### Calculated values of formation energy and effective hole mass for crystals of space group R3m

The formation energy and effective hole mass shown in the table for 12 crystals of space group R3m are not measured but computed, using LDA as implemented in Quantum ESPRESSO. The mean atomic mass requires no calculation of the crystal at all, since it follows from the formula.

| crystal | formation energy (eV/atom) | hole mass (mₑ) | mean atomic mass (u) |
|---|---|---|---|
| BaCaPt3O8 | -1.62 | 2.62 | 68.5 |
| Rb2In2Br3F3 | -2.02 | 1.44 | 69.7 |
| ZrHfNi2Sn2 | -0.75 | 0.58 | 104.1 |
| SiSnC3 | 0.78 | 0.39 | 36.6 |
| Al5AsP4 | -0.57 | 0.35 | 33.4 |
| MgZnSe2 | -0.93 | 0.29 | 61.9 |
| Al3GaAsP3 | -0.51 | 0.28 | 39.8 |
| Zn3Cd2Se2S3 | -0.69 | 0.28 | 67.5 |
| Al5SbAs3P | -0.40 | 0.27 | 51.2 |
| Al2In3AsP4 | -0.33 | 0.19 | 59.7 |
| AlGa4As3P2 | -0.38 | 0.15 | 59.3 |
| Al3Ga2Sb5 | -0.14 | 0.10 | 82.9 |

The effective hole mass ranges from 0.10 mₑ for Al3Ga2Sb5 up to 2.62 mₑ for BaCaPt3O8, so these two crystals mark the smallest and the largest effective hole mass in the table. A general trend links the two properties, in that a higher formation energy usually comes with a smaller effective hole mass. Compare SiSnC3 with Al5SbAs3P: SiSnC3 has the higher formation energy, 0.78 eV/atom against -0.40 eV/atom, while its effective hole mass of 0.39 mₑ is larger than the 0.27 mₑ of Al5SbAs3P.